The table below lists the lattice parameter c and Poisson's ratio of 12 crystals of space group R3c that contain oxygen, all calculated with MACE-MPA-0 in MACE 0.3.16.

| crystal | c (Å) | Poisson's ratio |
|---|---|---|
| MnGeO3 | 13.287 | 0.2891 |
| AlFeO3 | 13.434 | 0.2950 |
| YGaO3 | 13.644 | 0.2839 |
| CrGaO3 | 13.679 | 0.3157 |
| VGaO3 | 13.740 | 0.3406 |
| LiTaO3 | 13.939 | 0.2136 |
| MgTiO3 | 13.993 | 0.2901 |
| LuGaO3 | 14.023 | 0.3076 |
| VInO3 | 14.060 | 0.3464 |
| MgHfO3 | 14.316 | 0.2665 |
| LiBiO3 | 14.448 | 0.2410 |
| YInO3 | 15.040 | 0.3252 |

At one end of the range lies VInO3, with a Poisson's ratio of 0.3464. At the other lies LiTaO3, with 0.2136. No clear relation between Poisson's ratio and lattice parameter c appears in this table.